## Computed density of states near the Fermi level and formation energy for a set of crystals of space group P2

We begin with a table of 8 crystals of space group P2 and their density of states near the Fermi level and formation energy. The values come from calculations with PBE, carried out in VASP. We should keep in mind that the mean atomic mass is taken from the formula. It is not a calculated result.

| crystal | mean atomic mass (u) | DOS within 0.2 eV of the Fermi level (states/eV per atom) | formation energy (eV/atom) |
|---|---|---|---|
| W5Mo3 | 150.88 | 0.507 | -0.004 |
| TiVWGe6 | 79.83 | 0.469 | -0.167 |
| TaNbWSi6 | 69.58 | 0.297 | -0.435 |
| TaVMoSi6 | 55.15 | 0.401 | -0.457 |
| HfNbVSi6 | 54.54 | 0.277 | -0.483 |
| TaNbVSi6 | 54.81 | 0.426 | -0.488 |
| TaNbMoSi6 | 59.81 | 0.317 | -0.489 |
| TiTaNbSi6 | 54.47 | 0.250 | -0.543 |

- The density of states near the Fermi level of W5Mo3, 0.507 states/eV per atom, is the highest in the table, while that of TiTaNbSi6, 0.250 states/eV per atom, is the lowest.
- If we compare the mean atomic mass with the density of states near the Fermi level, we see a general tendency for a higher mean atomic mass to come with a higher density of states near the Fermi level.
- An exception is TaNbWSi6. Its mean atomic mass (69.58 u) is higher than that of TaNbVSi6 (54.81 u), while its density of states near the Fermi level (0.297 states/eV per atom) is lower than that of TaNbVSi6 (0.426 states/eV per atom).
- A similar mean atomic mass does not mean a similar density of states near the Fermi level. HfNbVSi6 (54.54 u) and TaNbVSi6 (54.81 u) show this, with densities of states near the Fermi level of 0.277 states/eV per atom and 0.426 states/eV per atom.
- If we take the 5 crystals that contain niobium, their mean density of states near the Fermi level is 0.313 states/eV per atom. For the remaining crystals it is 0.459 states/eV per atom.

Calculations of this kind do not tell us whether all of these crystals can actually be made, and some of them exist only on paper.